**Change in volume per atom and distance to the site's neighbours for a set of point defects in crystals that contain carbon**

This entry records calculated change in volume per atom and distance to the site's neighbours for 9 point defects in crystals that contain carbon. All values were obtained with r2SCAN+rVV10 as implemented in VASP.

| crystal | crystal structure | defect | change in volume (%) | mean distance to neighbours (Å) |
|---|---|---|---|---|
| C | R-3m | 3.12% N | -1.3 | 1.407 |
| Nb2W3C2N3 | P-6m2 | P-doped, cell of 40 atoms | 2.0 | 2.339 |
| Si2GeC | P3m1 | As-doped, cell of 32 atoms | 4.6 | 2.428 |
| ZrHf2CN | R3m | 25% B | 1.2 | 2.319 |
| Ti6AlGaC2 | P4/mmm | 16.7% Mg | 1.4 | 2.103 |
| Nb3VC2N2 | P3m1 | 12.5% Cl | 2.4 | 2.346 |
| Sc3PbC | P4/mmm | 25% N, −1.5% biaxial strain in the (001) plane | -0.6 | 2.245 |
| SiGe2C | Cm | 25% Ga | -2.8 | 2.223 |
| Al4C3 | R-3m | As-doped, +1.5% biaxial strain in the (0001) plane, cell of 28 atoms | 2.6 | 2.316 |

The distance to the site's neighbours ranges from 1.407 Å for C with 3.12% N to 2.428 Å for As-doped Si2GeC. A larger distance to the site's neighbours generally goes together with a larger change in volume per atom in this table. The tendency does not hold for P-doped Nb2W3C2N3 and As-doped Al4C3. Although the distance to the site's neighbours of P-doped Nb2W3C2N3 is larger (2.339 Å, compared with 2.316 Å), its change in volume per atom of 2.0 % is smaller than the 2.6 % of As-doped Al4C3.